### Results for crystals that contain oxygen: volume per atom, maximum zone-centre phonon frequency without LO shift and minimum optical phonon frequency

In this table you will find 9 crystals that contain oxygen. I computed their volume per atom, maximum zone-centre phonon frequency without LO shift and minimum optical phonon frequency with SevenNet-l3i5+D3(BJ), running SevenNet 0.13.0. One column differs from the others: the mean atomic mass is given by the formula, not by the calculations.

```
crystal,structure,volume per atom (Å³),mean atomic mass (u),"max. phonon at Γ, no LO shift (cm⁻¹)",min. optical phonon at Γ (cm⁻¹)
BaCdSO,R3m,21.323,74.45,312.45,31
Y2TeO2,I4/mmm,18.924,67.48,492.81,65
BaTiO3,P4mm,13.066,46.64,531.52,-128
LaScCdO4,I4mm,14.683,51.47,656.88,-175
MgZnSn2O6,Pmc2_1,11.206,42.31,688.11,-96
ZrZnO3,R3c,11.939,40.92,720.57,81
Ca2ZrTiO6,Amm2,13.283,31.52,790.33,-65
SrCaHf2O6,P4/mmm,13.796,58.07,848.31,-188
NaZnBO3,C2/c,10.204,24.53,1214.72,-53
```

I find the largest volume per atom for BaCdSO, at 21.323 Å³, and the smallest for NaZnBO3, at 10.204 Å³. On the whole, crystals with a larger volume per atom also have a higher mean atomic mass, though the rule is not strict. I would point to Ca2ZrTiO6 and MgZnSn2O6 as a case that goes against this. Although Ca2ZrTiO6 has the larger volume per atom (13.283 Å³, compared with 11.206 Å³), its mean atomic mass (31.52 u) is lower than that of MgZnSn2O6 (42.31 u). Splitting the table into the 3 crystals that contain zinc and the rest, I find mean values of volume per atom of 11.116 Å³ and 15.846 Å³. Negative numbers in the frequency column are not physical frequencies below zero. They stand for imaginary frequencies, and these indicate that the structure is unstable in this form.